Calculated band gaps of crystals that contain indium

This table gives the band gaps of 10 crystals that contain indium as calculated with PW91 in FLEUR. All calculations start from structures that were relaxed earlier with PBEsol. No calculation enters the mean atomic mass, which follows from the composition given by each formula.

| crystal | structure | mean atomic mass (u) | band gap (eV) |
|---|---|---|---|
| In3Au2Bi | R3m | 157.90 | 0.000 |
| InCu2Au | P3m1 | 109.72 | 0.000 |
| GaInAs2 | P3m1 | 83.60 | 0.000 |
| GaInAs2 | P-4m2 | 83.60 | 0.000 |
| GaInAsP | I2_12_12_1 | 72.61 | 0.405 |
| GaInP2 | P-4m2 | 61.62 | 0.949 |
| YGa2InN4 | Pmmm | 49.90 | 0.000 |
| Ga2InN3 | I-4m2 | 49.38 | 0.712 |
| YSc2In2N5 | R-3m | 47.85 | 0.733 |
| Al5InN6 | C2/m | 27.81 | 3.388 |

As a rule, where the mean atomic mass is higher, the band gap is smaller. The tendency does not hold for GaInAsP compared with YGa2InN4. With 72.61 u its mean atomic mass is higher than the 49.90 u of YGa2InN4, while its band gap of 0.405 eV is larger than 0.000 eV. For the 4 crystals that contain nitrogen, the band gap averages 1.208 eV. The others average 0.226 eV. It is usual for PW91 to give band gaps below those found in measurements. The calculations describe each crystal as given, but they do not tell whether all of them can be made. Some of them exist only on paper.